Formation energy, band gap and lattice parameter a for a set of crystals of space group Fm-3m

We calculated the formation energy, band gap and lattice parameter a of 10 crystals of space group Fm-3m. The method was SCAN+rVV10, and the program was VASP 6.6.1.

<table>
<tr><th>crystal</th><th>formation energy (eV/atom)</th><th>band gap (eV)</th><th>a (Å)</th></tr>
<tr><td>Cd6Mo</td><td>0.1406</td><td>0.00</td><td>8.3703</td></tr>
<tr><td>Ta3Mo</td><td>-0.0735</td><td>0.00</td><td>6.4620</td></tr>
<tr><td>PbF3</td><td>-2.1909</td><td>2.24</td><td>8.9550</td></tr>
<tr><td>LaTaSn2O6</td><td>-2.2544</td><td>1.50</td><td>8.5711</td></tr>
<tr><td>GeF3</td><td>-2.4123</td><td>4.09</td><td>8.0225</td></tr>
<tr><td>ScTaSn2O6</td><td>-2.4657</td><td>2.18</td><td>8.0878</td></tr>
<tr><td>SnF3</td><td>-2.5394</td><td>3.27</td><td>8.6736</td></tr>
<tr><td>SiF3</td><td>-2.7421</td><td>4.39</td><td>7.7241</td></tr>
<tr><td>Ba2LaSbO6</td><td>-2.9867</td><td>4.93</td><td>8.6308</td></tr>
<tr><td>HfVF6</td><td>-3.7379</td><td>2.21</td><td>8.0595</td></tr>
</table>

For these crystals, the lattice parameter a and the band gap do not seem to be related. Split the table in two. The 3 crystals that contain tantalum have a mean lattice parameter a of 7.7070 Å. The remaining ones average 8.3480 Å.